### The distance to the site's neighbours, change in volume per atom and maximum gap near the Fermi level of point defects in crystals that contain oxygen

The distance to the site's neighbours, change in volume per atom and maximum gap near the Fermi level of 6 point defects in crystals that contain oxygen are shown below. They were computed with VASP at the PBE level.

```
crystal,crystal structure,defect,mean distance to neighbours (Å),change in volume (%),max. gap near the Fermi level (eV)
MgZn3O4,P3m1,"Cl-doped, cell of 32 atoms",2.4315,4.3,1.1
MgZnO2,P-4m2,"25% In, +2% biaxial strain in the (001) plane",2.1300,5.0,1.1
ScAlO3,R3c,"Mg-doped, cell of 40 atoms",2.0717,2.0,4.6
Ti3N2O3,Cm,16.7% Nb,2.0484,2.1,1.6
WO3,Cmcm,"12.5% Ta, +2.4% biaxial strain in the (010) plane",2.0067,0.0,1.3
BaTiO3,Amm2,25% Ni,1.9183,-2.3,1.4
```

Crystals with a larger change in volume per atom mostly have a larger distance to the site's neighbours as well. The tendency does not hold for MgZnO2 with 25% In and Cl-doped MgZn3O4. The change in volume per atom of MgZnO2 with 25% In is larger: 5.0 % against 4.3 %. But its distance to the site's neighbours is smaller: 2.1300 Å against 2.4315 Å. Among these crystals, the distance to the site's neighbours is largest for Cl-doped MgZn3O4 and smallest for BaTiO3 with 25% Ni. The values are 2.4315 Å and 1.9183 Å.